# Computed effective electron mass and band gap of crystals that contain lead

Below you will find effective electron mass and band gap of 7 crystals that contain lead. The numbers come from PBEsol+U calculations run in VASP 6.6.1. The geometries were taken as relaxed with PBE, a different method from the one used for these results. The mean atomic mass in the table is not a calculated result. It follows directly from the formula.

| crystal | mean atomic mass (u) | electron mass (mₑ) | band gap (eV) |
|---|---|---|---|
| HfSnPb2O6 (R3m) | 81 | 0.4 | 2.91 |
| ZrSnPb2O6 (R3m) | 72 | 0.4 | 2.88 |
| BaHf2PbO6 (Amm2) | 80 | 1.0 | 3.52 |
| TiSnPb2O6 (P4/mmm) | 68 | 0.3 | 2.01 |
| BaZr2PbO6 (Amm2) | 62 | 0.6 | 3.35 |
| TiSnPb2O6 (R3m) | 68 | 0.4 | 2.56 |
| BaSn2PbO6 (Amm2) | 68 | 0.2 | 0.63 |

Of all the crystals listed, BaHf2PbO6 has the largest band gap (3.52 eV) and BaSn2PbO6 the smallest (0.63 eV). Sorting by band gap mostly sorts by effective electron mass as well: crystals with a larger band gap generally show a larger effective electron mass. In TiSnPb2O6 (R3m) 2.56 eV, ZrSnPb2O6 2.88 eV, HfSnPb2O6 2.91 eV, where only one element changes down a group, the band gap increases step by step. One caveat: not all of these crystals are known to be makeable, and calculations of this kind do not settle that. Some are paper-only.